The table below lists the surface energy and mean nearest-neighbour distance of 17 films that contain tellurium. All values were calculated with PET-MAD-S 1.6 in UPET.

```
crystal	crystal structure	film	surface energy (J/m²)	mean nearest-neighbour distance (Å)
K2SiPbTe4(010)	C2/m	10.5 Å	0.02	2.93
Ga2SiTe(11-20)	P3m1	8.3 Å	0.62	2.47
Cd3Te2S(100)	I-4m2	6.8 Å	0.34	2.66
Ag2Te(010)	P2_1/c	6.6 Å	0.24	2.73
CdHgTeSe(11-20)	P3m1	9.1 Å	0.20	2.67
MgZnTe2(11-20)	P3m1	6.6 Å	0.34	2.64
BaCd2TeC(11-20)	P3m1	4.4 Å	0.44	2.47
GeSn4Te4Se(11-20)	R3m	4.3 Å	0.19	2.84
CoTe2(010)	Pnnm	9.3 Å	0.39	2.51
Zn3Cd2TeSe4(100)	Imm2	4.2 Å	0.31	2.45
Cs2Te(001)	Pnma	11.4 Å	0.19	3.69
Cd3TeSe2(10-10)	P6_3mc	3.8 Å	0.25	2.61
Zn2HgTe2Se(11-20)	P3m1	6.4 Å	0.26	2.56
Ga2Te3(010)	Cc	19.3 Å	0.30	2.59
In2TeSe(11-20)	R-3m	4.2 Å	0.28	2.80
TaNbTe8(100)	P422	13.3 Å	0.06	2.89
Zn2TeSe(11-20)	P3m1	8.3 Å	0.30	2.46
```

Looking down the table, one sees that the surface energy mostly runs opposite to the mean nearest-neighbour distance: crystals with a larger mean nearest-neighbour distance usually have a lower surface energy. The trend does not hold for Cd3Te2S(100) and Zn2HgTe2Se(11-20). Although Cd3Te2S(100) has the larger mean nearest-neighbour distance of the two (2.66 Å against 2.56 Å), its surface energy is higher than that of Zn2HgTe2Se(11-20) (0.34 J/m² against 0.26 J/m²). The comparison of MgZnTe2(11-20) with Zn2TeSe(11-20) gives a further counterexample. The mean nearest-neighbour distance is larger for MgZnTe2(11-20) (2.64 Å) than for Zn2TeSe(11-20) (2.46 Å), while the surface energy is higher for MgZnTe2(11-20) (0.34 J/m²) than for Zn2TeSe(11-20) (0.30 J/m²). Although the mean nearest-neighbour distance of Ga2SiTe(11-20) (2.47 Å) is close to that of Zn2TeSe(11-20) (2.46 Å), the two differ clearly in surface energy, with 0.62 J/m² and 0.30 J/m². The surface energy ranges from 0.02 J/m² for K2SiPbTe4(010) to 0.62 J/m² for Ga2SiTe(11-20).